**Crystals that contain zirconium and their calculated volume per atom and bulk modulus**

For 11 crystals that contain zirconium, the volume per atom and bulk modulus were obtained from PBE+D3(BJ) calculations in the unnamed code and are collected in the following table.

```
crystal             volume per atom (Å³)  bulk modulus (GPa)
ZrPtS4 (P2/m)                       19.7                  41
Zr2CS2 (I4/mmm)                     19.8                  61
ZrPtS4 (C2/m)                       20.3                  37
ZrPtS4 (P-1)                        20.4                  37
ZrPt3Se8 (P-3m1)                    21.4                  47
ZrHf2Se5S (P3m1)                    23.9                  37
Zr3Se5S (Cm)                        24.0                  37
Zr4Te3Se3S2 (P3m1)                  25.3                  38
Zr2Te3Se (P3m1)                     28.1                  35
ZrTe2 (P6_3/mmc)                    29.5                  34
ZrTe5 (Cmcm)                        32.2                  27
```

A tendency for the bulk modulus to be lower in crystals whose volume per atom is larger can be seen in the table. An exception is found for Zr4Te3Se3S2 and ZrPtS4 (C2/m). The volume per atom of Zr4Te3Se3S2 is larger (25.3 Å³ against 20.3 Å³), yet its bulk modulus is higher (38 GPa against 37 GPa). For ZrPtS4 (P2/m) and Zr2CS2, the volume per atom is practically identical, at 19.7 Å³ and 19.8 Å³, whereas the bulk modulus differs markedly, at 41 GPa and 61 GPa.